The following table gives calculated minimum direct gap and formation energy for 11 crystals that contain oxygen. The calculations used PBE and were carried out with VASP 6.6.1.

```
crystal	structure	minimum direct gap (eV)	formation energy (eV/atom)
MgCo2O4	Pmmn	0.628	-1.5003
MoPbO4	Cmmm	0.311	-1.5369
ScZnTlO4	R3m	0.995	-1.8582
LiAlW2O8	P2	3.146	-2.3539
Mg4HfSnO8	P2/m	3.348	-2.6312
NaCa2LaTi4O12	P-42m	1.882	-3.0966
LaY2AlO6	P3m1	3.079	-3.1031
Sr4Ti3O10	I4/mmm	2.155	-3.1270
LuYAl2O6	I-42m	3.837	-3.2798
ZrHf2TiO8	P-4m2	2.294	-3.3130
Sc2O3	P-3m1	3.843	-3.4276
```

- Within the table, the minimum direct gap is largest for Sc2O3, at 3.843 eV, and smallest for MoPbO4, at 0.311 eV.
- Crystals with a higher formation energy tend to have a smaller minimum direct gap, although the relation is not strict.
- One case that departs from this is LiAlW2O8, whose formation energy of -2.3539 eV/atom exceeds the -3.1270 eV/atom of Sr4Ti3O10, while its minimum direct gap of 3.146 eV is larger than the 2.155 eV of Sr4Ti3O10.
- LuYAl2O6 and ZrHf2TiO8 differ little in the formation energy, at -3.2798 eV/atom and -3.3130 eV/atom, but their minimum direct gap, 3.837 eV and 2.294 eV, is distinctly different.
- Averaged over the 3 crystals that contain aluminium, the minimum direct gap is 3.354 eV, while the remaining crystals average 1.932 eV.